## Computed density of states near the Fermi level, distance to the site's neighbours and change in volume per atom of point defects in crystals that contain silicon

This table holds 16 point defects in crystals that contain silicon. Its columns give the density of states near the Fermi level, distance to the site's neighbours and change in volume per atom. All values came from r2SCAN calculations in the unnamed code.

```
crystal      crystal structure                      defect  DOS within 0.4 eV of the Fermi level (states/eV per atom)  mean distance to neighbours (Å)  change in volume (%)
Si9Sn5                     R3m  Bi-doped, cell of 42 atoms                                                       0.11                             2.76                 0.730
SiGe5Sn2                   R3m                    12.5% Bi                                                       0.11                             2.72                 1.418
Si2GeSnC2                 P3m1   N-doped, cell of 36 atoms                                                       0.16                             1.81                 0.113
Si4GeSn3                    P2                    12.5% Bi                                                       0.16                             2.76                 5.661
Pd2Si                    P-62m  Cu-doped, cell of 27 atoms                                                       0.18                             2.44                -0.704
CoNiSi4                 P4/mmm  Pt-doped, cell of 24 atoms                                                       0.18                             2.44                 2.866
MoSi2                   I4/mmm  Al-doped, cell of 27 atoms                                                       0.20                             2.64                 0.590
CoPtSi4                   R-3m  Fe-doped, cell of 24 atoms                                                       0.23                             2.30                -0.074
ZrReSi                   P-62m  Hf-doped, cell of 27 atoms                                                       0.25                             2.86                -0.251
Co2Ni2Si7Ge               Fmm2  Cu-doped, cell of 24 atoms                                                       0.28                             2.41                 0.477
CoNi3Si4                    R3   C-doped, cell of 32 atoms                                                       0.31                             2.51                -1.165
Ti6AlSiC4                P-6m2   O-doped, cell of 48 atoms                                                       0.32                             2.15                -0.488
CoSi2                 fluorite  Fe-doped, cell of 24 atoms                                                       0.38                             2.30                 0.220
Y2AlSi2                   Immm  Ga-doped, cell of 35 atoms                                                       0.42                             2.56                 0.420
BaSi2                CdI2 type   W-doped, cell of 27 atoms                                                       0.44                             2.69                -2.572
Hf3Co2Si3                 Cmcm                    8.33% Ti                                                       0.67                             3.01                -0.731
```

Among the crystals that contain tin, 4 in all, the density of states near the Fermi level averaged 0.14 states/eV per atom. The remaining crystals averaged 0.32 states/eV per atom. Density of states near the Fermi level and change in volume per atom tended to move in opposite directions. A higher density of states near the Fermi level usually came with a smaller change in volume per atom. Compare Ga-doped Y2AlSi2 with Cu-doped Pd2Si. The density of states near the Fermi level of Ga-doped Y2AlSi2 was 0.42 states/eV per atom, that of Cu-doped Pd2Si was 0.18 states/eV per atom. The change in volume per atom came to 0.420 % and -0.704 %. So the change in volume per atom of Ga-doped Y2AlSi2 was larger, against the tendency.